In this section we compare 11 crystals that contain caesium. With PBEsol in VASP 6.6.1, we calculate their Young's modulus and longitudinal speed of sound, which the table lists.

| crystal | Young's modulus (GPa) | longitudinal speed of sound (km/s) |
|---|---|---|
| CsBr (rock salt) | 15 | 2.3 |
| Cs4SeS4 (P-43m) | 17 | 2.5 |
| CsSrBr2Cl (Pm) | 18 | 2.7 |
| CsLiBr2 (P4/mmm) | 18 | 2.7 |
| CsKCl2 (P4/mmm) | 20 | 3.1 |
| Cs2NiF6 (Fm-3m) | 20 | 2.6 |
| Cs3LiF4 (Pm-3m) | 32 | 3.3 |
| Cs2TiAg2Se4 (P4_2/mcm) | 35 | 2.9 |
| CsLuF4 (R-3m) | 71 | 3.9 |
| CsSbO3 (cubic perovskite) | 225 | 6.0 |
| CsNbO3 (cubic perovskite) | 292 | 7.2 |

Of all the crystals here, CsNbO3 shows the highest longitudinal speed of sound, at 7.2 km/s, while CsBr shows the lowest longitudinal speed of sound, at 2.3 km/s. As a rule, the table shows a higher longitudinal speed of sound for crystals whose Young's modulus is higher. Compared with CsSrBr2Cl, Cs2NiF6 goes against the trend. It has a higher Young's modulus, 20 GPa instead of 18 GPa, and still its longitudinal speed of sound of 2.6 km/s is lower than the 2.7 km/s of CsSrBr2Cl. If we split the table, the 3 crystals that contain bromine reach a mean longitudinal speed of sound of 2.6 km/s, and the rest reach 3.9 km/s.